Density, transverse speed of sound and mean nearest-neighbour distance of crystals that contain indium

The table below lists the density, transverse speed of sound and mean nearest-neighbour distance of 10 crystals that contain indium, all calculated with PET-MAD-S 1.6 in UPET 0.3.1.

| crystal | structure | density (g/cm³) | transverse speed of sound (km/s) | mean nearest-neighbour distance (Å) |
|---|---|---|---|---|
| Ti4InGeC2 | P-6m2 | 5.9 | 4.0 | 2.31 |
| InWO3 | cubic perovskite | 9.2 | 3.3 | 2.15 |
| Mg4AlIn3 | R-3m | 4.5 | 2.2 | 3.04 |
| Al2In4AsP5 | Pmm2 | 4.2 | 2.8 | 2.48 |
| AlGaInP3 | P3m1 | 3.8 | 3.3 | 2.40 |
| InCuSeS | Pm | 5.3 | 2.1 | 2.38 |
| AlIn2P3 | I-4m2 | 4.1 | 3.0 | 2.47 |
| Al2InSb3 | P3m1 | 4.7 | 2.2 | 2.69 |
| AlIn2N3 | Immm | 7.4 | 4.1 | 2.16 |
| Ga3InSb2As2 | P3m1 | 5.5 | 2.3 | 2.56 |

There is a general tendency in the table for the mean nearest-neighbour distance to be smaller when the transverse speed of sound is higher. Al2In4AsP5 and InCuSeS go against this trend. Al2In4AsP5 has the higher transverse speed of sound of the two (2.8 km/s against 2.1 km/s), yet its mean nearest-neighbour distance, 2.48 Å, is larger than that of InCuSeS, 2.38 Å. Of the crystals listed, AlIn2N3 has the highest transverse speed of sound, 4.1 km/s, and InCuSeS the lowest, 2.1 km/s.